# Table of longitudinal speed of sound, lattice parameter a, minimum direct gap and elastic constant C11, crystals of space group Fm-3m that contain fluorine

For 13 crystals of space group Fm-3m that contain fluorine I calculated longitudinal speed of sound, lattice parameter a, minimum direct gap and elastic constant C11 with PBE. The runs were done in GPAW, and the results are in the table.

```
crystal    longitudinal speed of sound (km/s)  a (Å)  minimum direct gap (eV)  C11 (GPa)
ZrZnF6                                  6.017  8.131                     6.42     170.21
K2NaYF6                                 4.536  8.875                     6.32      72.58
Rb2NaYF6                                4.095  8.988                     6.52      65.11
Cs2RbGaF6                               3.407  9.350                     5.84      64.77
Cs2KGaF6                                3.642  9.167                     5.93      62.45
Cs2GaTlF6                               3.115  9.349                     5.09      61.48
Cs2ScInF6                               3.256  9.462                     4.34      50.07
Cs2NaYF6                                3.520  9.184                     6.92      48.50
Cs2NaGaF6                               3.520  8.857                     5.69      47.60
Cs2GaAgF6                               3.257  8.988                     2.61      47.42
Na2NiF6                                 3.738  7.700                     1.58      45.42
Cs2NiF6                                 2.549  9.084                     1.83      25.15
Cs2SiF6                                 2.626  9.003                     6.99      24.39
```

Sorting by elastic constant C11 roughly sorts by longitudinal speed of sound as well, with a higher elastic constant C11 usually meaning a higher longitudinal speed of sound. The tendency breaks for Cs2GaTlF6 and Na2NiF6. Although the elastic constant C11 of Cs2GaTlF6 (61.48 GPa) is higher than that of Na2NiF6 (45.42 GPa), the longitudinal speed of sound of Cs2GaTlF6 (3.115 km/s) is lower than that of Na2NiF6 (3.738 km/s). The elastic constant C11 of ZrZnF6 is the highest in the set (170.21 GPa), and that of Cs2SiF6 is the lowest (24.39 GPa). In the series K2NaYF6 72.58 GPa, Rb2NaYF6 65.11 GPa, Cs2NaYF6 48.50 GPa, only one element changes, down a group, and elastic constant C11 decreases each time.